Using PBE in GPAW, we computed the gap between filled and empty levels and substitution energy of 6 nitrogen-doped crystals that contain germanium. The table summarizes what came out.

| crystal | crystal structure | defect | gap between filled and empty levels (eV) | substitution energy (eV) |
|---|---|---|---|---|
| GeO2 | P4_2/mnm | N-doped, cell of 24 atoms | 0.7 | 4.259 |
| SiGeO4 | C222_1 | N-doped, cell of 24 atoms | 1.0 | 4.893 |
| Y2SiGeO7 | Cm | N-doped, cell of 33 atoms | 1.2 | 5.148 |
| Si3Ge5 | P-43m | N-doped, cell of 32 atoms | 0.0 | 2.023 |
| SrGePbO4 | P2_12_12_1 | N-doped, cell of 28 atoms | 0.1 | 4.786 |
| SiGe | zinc blende | N-doped, cell of 32 atoms | 0.0 | 1.713 |

The highest substitution energy in the table belongs to N-doped Y2SiGeO7, and the lowest substitution energy belongs to N-doped SiGe. Sorting by gap between filled and empty levels and by substitution energy gives broadly similar orders, since crystals with a larger gap between filled and empty levels tend to have a higher substitution energy. When N-doped GeO2 and N-doped SrGePbO4 are compared, the tendency is reversed: N-doped GeO2 has the larger gap between filled and empty levels, 0.7 eV against 0.1 eV, yet its substitution energy is lower, 4.259 eV against 4.786 eV. The defects are neutral, and their energies are for atoms exchanged with the pure elements.